Point defects in crystals that contain boron, calculated outward shift of the neighbours and density of states near the Fermi level

Below are outward shift of the neighbours and density of states near the Fermi level of 12 point defects in crystals that contain boron. All values were calculated with PBEsol in VASP.

| crystal | crystal structure | defect | mean outward shift of neighbours (Å) | DOS within 0.4 eV of the Fermi level (states/eV per atom) |
|---|---|---|---|---|
| FeCo2NiB4 | Amm2 | B vacancy (next to 2 B, 3 Co, 2 Fe and 2 Ni), cell of 23 atoms | −0.01 | 0.637 |
| FeNiB2 | C2/m | Fe-on-Ni antisite, cell of 24 atoms | −0.02 | 0.524 |
| W2B | I4/mcm | W vacancy, cell of 23 atoms | −0.04 | 0.491 |
| NbMoB4 | Pmmm | Nb-on-Mo antisite, cell of 24 atoms | 0.01 | 0.390 |
| MoB2 | R-3m | B vacancy (site 1 of 2), cell of 23 atoms | 0.09 | 0.354 |
| MnB2 | P6/mmm | Mn vacancy, cell of 23 atoms | −0.04 | 0.322 |
| Li4Pd3Pt3B2 | P2_1 | B vacancy (site 1 of 2), cell of 23 atoms | −0.10 | 0.321 |
| Re3WB8 | Imm2 | Re vacancy (site 2 of 2), cell of 23 atoms | 0.00 | 0.280 |
| AlBSb2 | R3m | Sb vacancy (next to 3 Al and 1 B), cell of 27 atoms | −0.44 | 0.188 |
| Ga3BSbP3 | P3m1 | B vacancy, cell of 31 atoms | −0.20 | 0.167 |
| B2AsN | Pm | N-on-As antisite (site 1 of 3), cell of 24 atoms | −0.12 | 0.166 |
| InBP2 | R3m | B-on-P antisite (4-fold site), cell of 28 atoms | −0.15 | 0.162 |

Of all crystals here, the B vacancy in FeCo2NiB4 has the highest density of states near the Fermi level and the B-on-P antisite in InBP2 the lowest. The outward shift of the neighbours and the density of states near the Fermi level tend to rise together: a larger outward shift of the neighbours mostly comes with a higher density of states near the Fermi level. An exception: the Re vacancy in Re3WB8 has a larger outward shift of the neighbours than the W vacancy in W2B (0.00 Å against −0.04 Å), while its density of states near the Fermi level is lower (0.280 states/eV per atom against 0.491 states/eV per atom).